We calculated the density of states near the Fermi level and work function of 11 films with (0001) faces with PBE as implemented in VASP 6.6.1, and the table that follows reports the values obtained.

| crystal | crystal structure | film | DOS within 0.2 eV of the Fermi level (states/eV per atom) | work function (eV) |
|---|---|---|---|---|
| Ti(0001) | hcp | 7.0 Å | 2.2 | 4.424 |
| LuHf(0001) | – | 11 Å, Hf at the surface | 2.1 | 3.989 |
| Ni(0001) | hcp | 12.3 Å | 2.1 | 5.069 |
| PdPtRh(0001) | – | 14 Å, Pt at the surface | 2.0 | 5.573 |
| Rh(0001) | hcp | 13.2 Å | 1.9 | 5.220 |
| NiPdRh(0001) | – | 14 Å, Ni at the surface | 1.9 | 4.604 |
| Ti9SnPb2(0001) | – | 7 Å, Pb at the surface | 1.3 | 4.112 |
| Zr(0001) | hcp | 12.9 Å | 1.3 | 4.212 |
| Fe3CoNi(0001) | – | 8 Å, Ni at the surface | 0.9 | 4.359 |
| Os(0001) | hcp | 13.0 Å | 0.7 | 5.333 |
| Al3Pt2(0001) | P-3m1 | 15.7 Å | 0.2 | 4.182 |

At the upper end of the density of states near the Fermi level values stands Ti(0001) with 2.2 states/eV per atom, and at the lower end stands Al3Pt2(0001) with 0.2 states/eV per atom. Sorting the crystals by density of states near the Fermi level does not bring their work function into any recognizable order. The mean density of states near the Fermi level amounts to 1.9 states/eV per atom among the 3 crystals that contain rhodium and to 1.4 states/eV per atom among the remaining ones.